**Transverse speed of sound and c-axis phonon-limited resistivity at 300 K for a set of crystals of two elements**

This table gives calculated values of the transverse speed of sound and c-axis phonon-limited resistivity at 300 K for 9 crystals of two elements. The calculations used r2SCAN as implemented in the unnamed plane-wave code.

| crystal | structure | transverse speed of sound (km/s) | c-axis phonon-limited resistivity at 300 K (μΩ cm) |
|---|---|---|---|
| Ag2F | CdI2 type | 1.57 | 78.83 |
| Hf2C | CdI2 type | 2.31 | 44.84 |
| SrSi2 | CdI2 type | 3.39 | 35.30 |
| Nb2Si | CdI2 type | 2.61 | 23.45 |
| TaN | P-62m | 3.73 | 11.44 |
| RhRu3 | P-6m2 | 3.78 | 11.26 |
| LuB2 | P6/mmm | 4.32 | 10.39 |
| TiB2 | P6/mmm | 7.71 | 8.08 |
| WP | WC type | 3.57 | 7.54 |

On the whole, the crystals whose transverse speed of sound is higher are those whose c-axis phonon-limited resistivity at 300 K is lower. The trend does not hold everywhere. Compared with WP, RhRu3 has a higher transverse speed of sound (3.78 km/s against 3.57 km/s), but its c-axis phonon-limited resistivity at 300 K is higher (11.26 μΩ cm against 7.54 μΩ cm). The highest transverse speed of sound in the table belongs to TiB2 (7.71 km/s), the lowest to Ag2F (1.57 km/s).